For 10 crystals of space group C2/m that contain oxygen, I give the band gaps below. These are calculated values, obtained with r2SCAN+rVV10 as implemented in VASP 6.6.1. Structures had been relaxed with rev-vdW-DF2 prior to these runs. The mean atomic mass is not a calculated result. It follows directly from the formula.

| crystal | band gap (eV) | mean atomic mass (u) |
|---|---|---|
| MnH2O2 | 1.6 | 17.79 |
| FeC2N2O2 | 0.6 | 19.98 |
| Mn2CN2O2 | 0.0 | 25.99 |
| Mg3GeO4 | 2.0 | 26.19 |
| Mn2P2CO2 | 0.0 | 30.83 |
| Cu3GeO4 | 0.0 | 40.91 |
| Mn2As2CO2 | 0.0 | 43.39 |
| V2PbO6 | 2.3 | 45.01 |
| GeSn3O4 | 0.3 | 61.59 |
| MnBiO3 | 0.0 | 62.38 |

Sorting by band gap does not bring the mean atomic mass into any recognisable order. For the 4 entries that contain carbon, the mean band gap comes to 0.1 eV. For the others it is 1.0 eV.